### Minimum direct gaps computed for a set of crystals that contain cadmium

The table lists minimum direct gaps for 21 crystals that contain cadmium, calculated with HSE06 in VASP 6.6.1. The geometries of the crystals come from an earlier relaxation with PBE. The mean atomic mass is not a result of the calculations, but follows directly from the chemical formula. It should be kept in mind that these calculations say nothing about whether each crystal can actually be made. Some of them are known only on paper.

```
crystal                    minimum direct gap (eV)  mean atomic mass (u)
RbCdF3 (cubic perovskite)                      6.6                    51
KCdCl3 (Pnma)                                  5.1                    52
RbKCd2F6 (Fm-3m)                               5.1                    46
CdF2 (rutile)                                  4.9                    50
TiCd2O4 (Pbam)                                 2.9                    48
MgCdS2 (R3m)                                   2.9                    50
Mg2ZnCdO4 (R3m)                                2.9                    36
Cd2SiO4 (Pbam)                                 2.5                    45
MgZn2CdO4 (Amm2)                               2.2                    41
ZnCdSnO4 (Pmma)                                2.0                    51
Cd4SeS3 (Amm2)                                 1.8                    78
Cd2SeS (P-4m2)                                 1.7                    84
CdSe2 (Pa-3)                                   1.6                    90
Cd2SeS (R3m)                                   1.6                    84
ZnCdTe2 (P-4m2)                                1.6                   108
MgCd2Te2Se (P3m1)                              1.3                    97
Cd5Te2S3 (I-4m2)                               1.3                    91
BaCd2AsP (P4mm)                                1.1                    94
Cd4TeSe3 (P3m1)                                0.9                   102
Cd2TeS (P3m1)                                  0.8                    96
CdHg5S6 (Pm)                                   0.6                   109
```

There is a general tendency for a higher mean atomic mass to go with a smaller minimum direct gap. The comparison of RbCdF3 with MgZn2CdO4 runs against the tendency: the mean atomic mass of RbCdF3 is higher (51 u against 41 u), whereas its minimum direct gap is larger (6.6 eV against 2.2 eV). Likewise, KCdCl3 has the higher mean atomic mass when set against Cd2SiO4, at 52 u versus 45 u, while its minimum direct gap, at 5.1 eV, is larger than the 2.5 eV of Cd2SiO4. Of all the entries, RbCdF3 reaches the largest minimum direct gap and CdHg5S6 the smallest, with 6.6 eV and 0.6 eV respectively.